Here are calculated values for 16 crystals of space group P-43m, covering transverse speed of sound and shear modulus, obtained with MACE-MPA-0+D3(BJ) using MACE.

| crystal | transverse speed of sound (km/s) | shear modulus (GPa) |
|---|---|---|
| NaSrIn3P4 | 1.654 | 10.7 |
| NaCaIn3P4 | 2.039 | 15.6 |
| Hf4Si3GeO16 | 2.402 | 18.9 |
| In4As3P | 2.046 | 22.2 |
| Al4Sb3As | 2.551 | 27.3 |
| La4Pt4BiSb3 | 1.704 | 29.7 |
| La4Pt4Bi3Sb | 1.761 | 33.7 |
| In4PN3 | 2.404 | 36.3 |
| Al4AsP3 | 3.912 | 42.2 |
| Ti4Ni4SiGe3 | 3.350 | 72.4 |
| ZrTi3Ni4Ge4 | 3.254 | 73.9 |
| Ti4Ni4Si3Ge | 3.616 | 75.0 |
| Si3SnC4 | 5.037 | 114.9 |
| SiGe3C4 | 4.729 | 116.9 |
| Si3GeC4 | 6.101 | 147.7 |
| GaB3N4 | 6.589 | 201.9 |

The shear modulus is highest for GaB3N4, at 201.9 GPa, and lowest for NaSrIn3P4, at 10.7 GPa. Crystals with a higher shear modulus tend to have a higher transverse speed of sound as well, though the trend is not strict. The trend breaks for La4Pt4BiSb3 relative to Hf4Si3GeO16, where a higher shear modulus (29.7 GPa rather than 18.9 GPa) comes with a transverse speed of sound that is lower, namely 1.704 km/s rather than 2.402 km/s. Taking only the 3 crystals that contain carbon, the average shear modulus is 126.5 GPa, compared with 50.8 GPa for those that do not.